We begin with a table of 13 phosphorus-doped crystals that contain oxygen, giving the gap between filled and empty levels and maximum atomic spin moment of each as calculated with r2SCAN in the program VASP. It should be borne in mind that the atomic positions and cell shapes come from a prior relaxation with PBEsol.

```
crystal    crystal structure                     defect  gap between filled and empty levels (eV)  max. spin moment of an atom (μB)
GdTaO4                  C2/c  P-doped, cell of 24 atoms                                       0.7                               6.8
Na14Mn2O9                P-3  P-doped, cell of 25 atoms                                       0.0                               4.0
GeO2                P4_2/mnm  P-doped, cell of 24 atoms                                       0.7                               0.4
GeSnO4                  Cmmm  P-doped, cell of 24 atoms                                       0.4                               0.4
SnSiO4                  P2_1  P-doped, cell of 24 atoms                                       1.9                               0.4
SiO2                      P1  P-doped, cell of 24 atoms                                       2.2                               0.4
Al2O3                   R-3c  P-doped, cell of 40 atoms                                       1.5                               0.4
HfSiO4                 P-6m2  P-doped, cell of 36 atoms                                       1.6                               0.4
Mg2TiO4                 Imma  P-doped, cell of 28 atoms                                       0.1                               0.4
Cs3AlO3               P2_1/c  P-doped, cell of 28 atoms                                       1.0                               0.3
SrTiO3      cubic perovskite  P-doped, cell of 40 atoms                                       0.0                               0.3
MgO                rock salt  P-doped, cell of 32 atoms                                       0.0                               0.3
ZnO                 P4_2/mnm  P-doped, cell of 32 atoms                                       0.2                               0.3
```

Taking the 3 crystals that contain silicon on their own, we find a mean gap between filled and empty levels of 1.9 eV. For the remainder the mean is 0.5 eV. No clear tendency links the maximum atomic spin moments to the gaps between filled and empty levels of these crystals.